This table gives calculated values of the formation energies for 18 crystals that contain mercury. The calculations were carried out with r2SCAN in VASP. While the other quantities were calculated, the mean atomic mass is obtained simply from the formula.

```
crystal              structure  formation energy (eV/atom)  mean atomic mass (u)
ZnCd2HgS4                 P3m1                     -0.6634                    77
HgPbSeS                   Pmm2                     -0.2887                   130
MgCdHgS3                  P3m1                     -0.8730                    72
Hg5Te4Se                I4/mmm                     -0.0536                   159
SrHg2Si2                I4/mmm                     -0.1939                   109
Zr4Ti4Ag3Hg               I4mm                     -0.0770                    90
Ag2HgSiTe3Se                Cm                     -0.1780                   113
Cu2HgSiTe4                Ama2                     -0.1220                   108
KHgBr3        cubic perovskite                     -1.1604                    96
Cd5HgSeS5                   Cm                     -0.6886                    83
Hg7Se3S4                   R3m                     -0.2073                   126
Hg6Te5Se                  Cmmm                     -0.0512                   160
Zn2Cd2HgS5                 R3m                     -0.7131                    72
CdHg4Te4Se                R-3m                     -0.1148                   150
Mg2HgPbSe4                P3m1                     -0.8776                    97
HgS                  rock salt                     -0.0453                   116
Hg5TeSe3S                 Imm2                     -0.2097                   140
AlCuHg2Se4                 I-4                     -0.5029                   101
```

The highest formation energy in the table belongs to HgS (-0.0453 eV/atom), while KHgBr3 has the lowest (-1.1604 eV/atom). As a rule, though not without exceptions, the crystals whose formation energy is higher are also those whose mean atomic mass is higher. The comparison of Zr4Ti4Ag3Hg with HgPbSeS runs against this pattern. Although Zr4Ti4Ag3Hg has a higher formation energy (-0.0770 eV/atom versus -0.2887 eV/atom), its mean atomic mass of 90 u is lower than that of HgPbSeS (130 u). The mean formation energy is -0.1215 eV/atom among the 6 crystals that contain tellurium and -0.5243 eV/atom among those that do not.

Whether all of these crystals can be prepared is not something calculations of this kind can show. Some of them have so far been described only in theory.